Results of a calculation of Debye temperature, bulk modulus, mean nearest-neighbour distance and Young's modulus for crystals that contain gold

For this numerical experiment the Debye temperature, bulk modulus, mean nearest-neighbour distance and Young's modulus of 9 crystals that contain gold were calculated with SevenNet-0, using SevenNet, and the results are collected in the following table.

| crystal | structure | elastic Debye temperature (K) | bulk modulus (GPa) | mean nearest-neighbour distance (Å) | Young's modulus (GPa) |
|---|---|---|---|---|---|
| TiAu3Pt5 | Imm2 | 173 | 206.9 | 2.765 | 87.5 |
| CoCuAuSn | Pmmm | 164 | 119.9 | 2.702 | 49.1 |
| Co2Cu2AgAuSn2 | Pmmm | 204 | 119.1 | 2.707 | 67.3 |
| In6CoCu2Au3 | P2/m | 151 | 78.9 | 2.717 | 41.3 |
| InAuO3 | C2/c | 269 | 67.6 | 2.066 | 83.7 |
| Ga2Au | antifluorite | 125 | 63.1 | 2.689 | 26.9 |
| AlAuTe2 | R3m | 122 | 44.7 | 2.663 | 23.4 |
| GaAuTeSe | R3m | 124 | 44.4 | 2.543 | 24.6 |
| Cs2AgAuO2 | C2/m | 102 | 15.7 | 2.379 | 13.3 |

At the upper end of the mean nearest-neighbour distance values stands TiAu3Pt5 with 2.765 Å, and at the lower end stands InAuO3 with 2.066 Å. On the whole, the bulk modulus is higher where the mean nearest-neighbour distance is larger, even if not every pair of crystals follows this pattern. One pair that departs from this trend is In6CoCu2Au3 and CoCuAuSn. Although the mean nearest-neighbour distance of In6CoCu2Au3 is larger (2.717 Å compared with 2.702 Å), its bulk modulus of 78.9 GPa is lower than the 119.9 GPa found for CoCuAuSn.